**Volume per atom and density for crystals of space group Pm-3m**

The data set covers 13 crystals of space group Pm-3m. Their volume per atom and density are computed values, from LDA calculations run in VASP. Please note that the mean atomic mass is fixed by the formula alone and is not one of the calculated quantities. Densities obtained with LDA are usually slightly too high, because the volumes it gives are slightly smaller than measured.

```
crystal   volume per atom (Å³)  mean atomic mass (u)  density (g/cm³)
Y                        30.92                    89              4.8
Pb4TeS3                  27.00                   132              8.1
La3PbC                   26.85                   127              7.9
Sn4TeSe3                 26.76                   105              6.5
Br                       26.65                    80              5.0
Na3SbH                   19.95                    38              3.2
Nb                       18.83                    93              8.2
Na3BrO                   17.61                    33              3.1
Mg3SnO                   15.65                    42              4.4
Rh                       15.30                   103             11.2
MgNi3C                   10.39                    42              6.8
AlFe3B                   10.31                    41              6.6
CuO4                      9.06                    26              4.7
```

On the whole, mean atomic mass and volume per atom rise together: where the mean atomic mass is higher, the volume per atom tends to be larger as well. The trend does not hold for Rh and Na3SbH. Although Rh has the higher mean atomic mass of the two (103 u versus 38 u), its volume per atom of 15.30 Å³ is smaller than that of Na3SbH (19.95 Å³).

The 3 crystals that contain oxygen have a mean volume per atom of 14.11 Å³. For the remaining entries the mean is 21.30 Å³. Sn4TeSe3 and Rh have nearly the same mean atomic mass (105 u and 103 u) but clearly different values of volume per atom (26.76 Å³ and 15.30 Å³).